### Crystals that contain nickel and their Poisson's ratio and transverse speed of sound

For 14 crystals that contain nickel, the Poisson's ratio and transverse speed of sound were calculated with MEAM, using LAMMPS, and the results are collected in the following table.

| crystal | structure | Poisson's ratio | transverse speed of sound (km/s) |
|---|---|---|---|
| FeCo7Ni8 | Fmmm | 0.3030 | 3.254 |
| Mn3Co2Ni7 | Pmmm | 0.3209 | 2.927 |
| NiPd5 | P-3m1 | 0.3722 | 2.166 |
| Mn5Fe4Co6Ni | Fmmm | 0.3474 | 2.764 |
| CrNi3 | P-6m2 | 0.3224 | 2.943 |
| Ni2Pd | P-3m1 | 0.3293 | 2.695 |
| MnFeNi2 | C2/m | 0.3338 | 2.820 |
| Co3Ni | Cu3Au type | 0.2980 | 3.328 |
| Ni7Pd | P2/m | 0.3055 | 3.002 |
| Ni6Pd | Immm | 0.3116 | 2.932 |
| Ni3Pd | C2/m | 0.3248 | 2.763 |
| NiPd | P-3m1 | 0.3437 | 2.496 |
| FeCo8Ni3 | P-31m | 0.3203 | 3.134 |
| MnFeCo3Ni3 | R-3m | 0.3214 | 3.108 |

Of the crystals listed, Co3Ni has the highest transverse speed of sound, 3.328 km/s, and NiPd5 the lowest, 2.166 km/s. As the transverse speed of sound increases, the Poisson's ratio mostly decreases. Compare MnFeCo3Ni3 with Ni6Pd. The transverse speed of sound is higher for MnFeCo3Ni3 (3.108 km/s, against 2.932 km/s), while the Poisson's ratio of MnFeCo3Ni3 is higher (0.3214, against 0.3116). Comparing Mn5Fe4Co6Ni with Ni2Pd yields one more exception: the transverse speed of sound is higher for Mn5Fe4Co6Ni (2.764 km/s) than for Ni2Pd (2.695 km/s), but the Poisson's ratio of Mn5Fe4Co6Ni (0.3474) is higher than that of Ni2Pd (0.3293).